Computed band gaps across crystals that contain nitrogen

For 8 crystals that contain nitrogen, the band gaps were calculated with WC+SOC using GPAW 26.7.0, and the results are given below. These calculations start from structures relaxed with another method, PBEsol. The column for mean atomic mass is derived from the formula alone.

| crystal | structure | band gap (eV) | mean atomic mass (u) |
|---|---|---|---|
| ZrNbN2 | P-6m2 | 0.0 | 53.04 |
| ScN | P6_3/mmc | 0.3 | 29.48 |
| Ga6As5N | P3m1 | 0.0 | 67.25 |
| AlN | wurtzite | 4.1 | 20.49 |
| Ga3As2N | P3m1 | 0.0 | 62.17 |
| GaN | wurtzite | 2.0 | 41.87 |
| BN | wurtzite | 5.0 | 12.41 |
| GaN | zinc blende | 1.8 | 41.87 |

Replacing one element by the next in its group lowers the band gap at each step: BN 5.0 eV, AlN 4.1 eV, GaN (wurtzite) 2.0 eV. In this table, the band gap tends to fall as the mean atomic mass rises. GaN (wurtzite) has a higher mean atomic mass than ScN (41.87 u against 29.48 u), yet its band gap is larger: 2.0 eV against 0.3 eV.